**Crystals of space group Ibam: calculated band gaps**

We calculated the band gaps of 7 crystals of space group Ibam using mBJ as implemented in VASP, and the results are collected in the following table. All calculations were carried out on structures that had been relaxed beforehand using PBE. The mean atomic mass given in the table follows from the composition alone and does not depend on the calculations.

\begin{tabular}{lrr}
\hline
crystal & band gap (eV) & mean atomic mass (u) \\
\hline
K2CdAu4S4 & 2.97 & 101 \\
Sr2HgP2 & 0.97 & 88 \\
K2ZnTe2 & 3.07 & 80 \\
K2MnTe2 & 1.60 & 78 \\
Sr2CdP2 & 1.73 & 70 \\
Sr2ZnP2 & 1.51 & 61 \\
ZnSnO3 & 3.23 & 46 \\
\hline
\end{tabular}

Of all entries, ZnSnO3 shows the largest band gap, 3.23 eV, and Sr2HgP2 the smallest, 0.97 eV. Within this table, the band gap and the mean atomic mass show no clear relation to each other. For the 3 crystals that contain phosphorus, the mean band gap amounts to 1.40 eV, whereas the other crystals have a mean of 2.72 eV. The series Sr2ZnP2 1.51 eV, Sr2CdP2 1.73 eV, Sr2HgP2 0.97 eV shows a band gap that rises at some steps down the group and falls at others.